### Calculated minimum direct gaps for crystals of space group Amm2

Listed are 6 crystals of space group Amm2 with their minimum direct gaps, as calculated with B3PW91 in PySCF. The underlying structures come from a prior relaxation with r2SCAN. Mean atomic masses are taken from the formulas, not from the calculations.

```
crystal,mean atomic mass (u),minimum direct gap (eV)
In4As3P,89,0.8
Ga3InAs4,78,1.0
Ga4As3P,67,1.8
Ga4SbP3,62,1.1
Al4As3P,45,2.7
Al4SbP3,40,1.6
```

Of the crystals listed, Al4As3P has the largest minimum direct gap (2.7 eV) and In4As3P the smallest minimum direct gap (0.8 eV). Where the minimum direct gap is larger, the mean atomic mass is mostly lower. The trend does not hold for Ga4As3P and Ga4SbP3. With 1.8 eV against 1.1 eV, the minimum direct gap of Ga4As3P is larger, while its mean atomic mass, 67 u against 62 u, is higher. Replacing one element by the next in its group lowers the minimum direct gap each time: Al4As3P 2.7 eV, Ga4As3P 1.8 eV, In4As3P 0.8 eV.